For 8 films that contain iridium, we calculated the work function and density of states near the Fermi level with PBE, using GPAW. The results are collected in the table that follows. The crystal structures used here had been relaxed beforehand with a different method, PBEsol.

| crystal | crystal structure | film | work function (eV) | DOS within 0.2 eV of the Fermi level (states/eV per atom) |
|---|---|---|---|---|
| IrTe2(001) | C2/m | 8.8 Å | 4.5 | 0.314 |
| Li2GaIr(110) | F-43m | 10.5 Å | 3.8 | 0.329 |
| BaIr2P2(101) | I4/mmm | 11.3 Å | 4.0 | 0.377 |
| IrS2(001) | Pa-3 | 8.5 Å | 5.0 | 0.467 |
| Cu5Ir(100) | C2/m | 18.8 Å | 5.0 | 0.546 |
| TaAlCuIr(110) | – | 8 Å, Ta at the surface | 4.3 | 0.629 |
| IrO2(100) | rutile | 11.2 Å | 6.0 | 0.803 |
| IrRu2Ge3(111) | – | 14 Å, Ir at the surface | 5.6 | 0.888 |

The highest density of states near the Fermi level belongs to IrRu2Ge3(111) (0.888 states/eV per atom), while IrTe2(001) has the lowest (0.314 states/eV per atom). The density of states near the Fermi level and the work function are broadly linked, in that crystals with a higher density of states near the Fermi level mostly show a larger work function. Compare BaIr2P2(101) and IrTe2(001): the density of states near the Fermi level is higher for BaIr2P2(101) (0.377 states/eV per atom, against 0.314 states/eV per atom), while the work function is smaller (4.0 eV, against 4.5 eV).